The following table summarizes the minimum direct gap, electron affinity and ionisation energy calculated for 7 films that contain sulfur, where every calculation used AM05 in SIESTA 5.4.2. Prior to these calculations, all structures were relaxed with r2SCAN.

| crystal | crystal structure | film | minimum direct gap (eV) | electron affinity (eV) | ionisation energy (eV) |
|---|---|---|---|---|---|
| AlGaS3(001) | C2/m | 6.8 Å | 2.280 | 4.27 | 6.38 |
| Zn3SO2(110) | Cmc2_1 | 10.2 Å | 1.962 | 4.38 | 6.29 |
| Zn2Cd3Se2S3(11-20) | R3m | 6.1 Å | 2.066 | 3.74 | 5.80 |
| Cd5SeS4(11-20) | R3m | 6.2 Å | 1.948 | 3.72 | 5.66 |
| Cd4TeS3(11-20) | R-3m | 3.9 Å | 1.271 | 3.89 | 5.17 |
| CdPbTeS(11-20) | R3m | 4.2 Å | 2.185 | 3.28 | 5.04 |
| SrS(001) | rock salt | 17.9 Å | 2.520 | 1.67 | 4.19 |

- Across the table, the ionisation energy generally follows the electron affinity: where the electron affinity is larger, the ionisation energy is usually higher too.
- This trend does not hold for every pair, however. Of Zn3SO2(110) and AlGaS3(001), Zn3SO2(110) has the larger electron affinity (4.38 eV against 4.27 eV), yet its ionisation energy (6.29 eV) is lower than that of AlGaS3(001) (6.38 eV).
- The largest electron affinity in the table is found for Zn3SO2(110), at 4.38 eV, and the smallest for SrS(001), at 1.67 eV.